## Crystals of three elements and their densities of states near the Fermi level

The densities of states near the Fermi level shown here for 10 crystals of three elements were not measured but calculated, with LDA as implemented in FLEUR. The crystal structures had been relaxed beforehand with rev-vdW-DF2. Unlike the other columns, the mean atomic mass was derived from the formula of each crystal rather than calculated.

| crystal | DOS within 0.2 eV of the Fermi level (states/eV per atom) | mean atomic mass (u) |
|---|---|---|
| Ga2TeSe2 (R3m) | 0.3 | 85.0 |
| TiReTe4 (P-6m2) | 0.7 | 124.1 |
| Re2Te3S (P3m1) | 1.0 | 131.2 |
| ZrTaTe4 (P-3m1) | 0.6 | 130.4 |
| Tl2HgC2 (P-3m1) | 0.5 | 126.7 |
| Mn2Ge2O5 (P-3m1) | 0.5 | 37.2 |
| Pt3SeS5 (P3m1) | 0.1 | 91.6 |
| MoBiI (P-6m2) | 1.2 | 143.9 |
| FeAgH4 (Cmmm) | 0.5 | 28.0 |
| MgTl2C2 (P-3m1) | 0.4 | 91.4 |

Among these crystals, Pt3SeS5 had the lowest density of states near the Fermi level (0.1 states/eV per atom) and MoBiI the highest (1.2 states/eV per atom). On the whole, the density of states near the Fermi level increased with the mean atomic mass, so that crystals with a higher mean atomic mass mostly had a higher density of states near the Fermi level. This did not hold for Pt3SeS5 and FeAgH4. The mean atomic mass of Pt3SeS5, 91.6 u, exceeded that of FeAgH4, 28.0 u, but the density of states near the Fermi level of Pt3SeS5 was lower, at 0.1 states/eV per atom against 0.5 states/eV per atom.